Here are 12 crystals of three elements together with their density of states near the Fermi level, maximum atomic spin moment and volume per atom. These values are calculated, not measured: the method is PBE, and the program is VASP 6.6.1.

| crystal | DOS within 0.2 eV of the Fermi level (states/eV per atom) | max. spin moment of an atom (μB) | volume per atom (Å³) |
|---|---|---|---|
| TiTaNi4 (F-43m) | 1.38 | 0.228 | 12.748 |
| CuSO4 (F-43m) | 0.97 | 0.602 | 20.494 |
| TiCoCu2 (Pmmm) | 0.62 | 0.618 | 12.509 |
| Al5CoAg2 (P-3m1) | 0.44 | 0.667 | 15.680 |
| Ce2SO2 (P-3m1) | 1.81 | 0.881 | 18.426 |
| HfV2O6 (P-3m1) | 0.56 | 1.122 | 9.645 |
| TaCoMo (P3m1) | 1.07 | 1.558 | 15.178 |
| ZrNbFe4 (F-43m) | 1.15 | 1.693 | 13.765 |
| Co8RhIr (P3m1) | 1.07 | 1.800 | 11.800 |
| GaFe6Sn (P-6m2) | 0.58 | 2.250 | 12.979 |
| Fe2Co7Ni (P3m1) | 1.01 | 2.397 | 11.016 |
| Fe5Pt2Os (Cmmm) | 1.21 | 2.675 | 12.986 |

The volume per atom and the density of states near the Fermi level do not seem to follow each other here in any clear way. Reading down the density of states near the Fermi level column, Ce2SO2 has the highest value at 1.81 states/eV per atom, and Al5CoAg2 has the lowest at 0.44 states/eV per atom. A useful pair to look at is TiTaNi4 and TiCoCu2. With a volume per atom of 12.748 Å³ and 12.509 Å³ they are close, yet the density of states near the Fermi level is 1.38 states/eV per atom for TiTaNi4 and 0.62 states/eV per atom for TiCoCu2.